## Calculated shear modulus, Grüneisen parameter and entropy at 298 K for crystals of space group F-43m

We consider 15 crystals of space group F-43m. Their shear modulus, Grüneisen parameter and entropy at 298 K were calculated with VASP at the PBEsol level and are listed below.

```
crystal	shear modulus (GPa)	Grüneisen parameter at 300 K	entropy at 298 K (J/(K·mol of atoms))
Na2AuSn	16.97	2.4	44.4
Li2InAu	22.49	1.7	34.4
Li2InRh	27.51	1.4	28.9
Li2CuSn	36.73	1.6	29.2
Li2GaRh	39.10	1.4	25.9
Li2AlRh	40.13	1.3	23.0
AlNiCu2	41.64	2.1	30.4
TiAlAgIr	43.30	2.3	35.6
TiAlCuIr	58.62	2.1	32.2
AlCu2Ru	59.86	1.9	29.9
BaSrNbAlO6	109.21	1.6	20.1
Be5Co	139.64	1.4	12.8
Be5Pd	139.83	1.5	13.6
TiAlIrRu	142.82	1.8	25.3
Be5Pt	168.77	1.6	13.9
```

The Grüneisen parameter is largest for Na2AuSn, at 2.4, and smallest for Li2AlRh, at 1.3. A tendency can be seen in the table: a higher entropy at 298 K mostly comes with a larger Grüneisen parameter. An exception is Li2InRh. Its entropy at 298 K of 28.9 J/(K·mol of atoms) exceeds the 20.1 J/(K·mol of atoms) of BaSrNbAlO6, but its Grüneisen parameter, 1.4, is smaller than that of BaSrNbAlO6, 1.6. Averaged over the 3 crystals that contain rhodium, the Grüneisen parameter is 1.4. For the remaining crystals the mean is 1.8.